# Crystals of space group R3: calculated band gaps

We report the band gaps of 18 crystals of space group R3, calculated at the PBEsol level with FLEUR. Structural relaxation was carried out beforehand at the r2SCAN level. The column for mean atomic mass is taken from the formula and is not a result of the calculations.

| crystal | band gap (eV) | mean atomic mass (u) |
|---|---|---|
| Ta3Nb3AlPt | 0.0 | 130.5 |
| TiW | 0.0 | 115.9 |
| GaIn6Sb7 | 0.0 | 115.1 |
| GaIn3S6 | 0.3 | 60.7 |
| Co3IrSi4 | 0.0 | 60.2 |
| LiTa2AgO6 | 2.4 | 57.3 |
| YIn3O6 | 2.0 | 52.9 |
| ZnCdSn2O6 | 1.2 | 51.1 |
| Co3PdSi4 | 0.0 | 49.4 |
| Cd2SiGeO6 | 2.0 | 42.2 |
| Si7Sn | 0.0 | 39.4 |
| LaYAl2O6 | 3.9 | 37.8 |
| AlGa2N3 | 2.6 | 34.7 |
| Si7Ge | 0.0 | 33.7 |
| Mg2GeSnO6 | 3.3 | 33.6 |
| Li2ZrTeO6 | 3.1 | 32.9 |
| Sc3GaO6 | 4.3 | 30.1 |
| MgTi2ZnO6 | 3.2 | 28.1 |

The mean atomic mass and the band gap broadly move in opposite directions: where the former is higher, the latter is usually smaller. One exception is LiTa2AgO6 relative to Si7Ge. The mean atomic mass is 57.3 u for LiTa2AgO6 and 33.7 u for Si7Ge, but the band gap of LiTa2AgO6, 2.4 eV, is larger than the 0.0 eV of Si7Ge. Averaged over the 9 crystals that contain oxygen, the band gap is 2.8 eV. For the other crystals the mean is 0.3 eV. The mean atomic mass of Si7Ge (33.7 u) is very close to that of Mg2GeSnO6 (33.6 u), whereas their band gaps are distinctly different, at 0.0 eV and 3.3 eV respectively.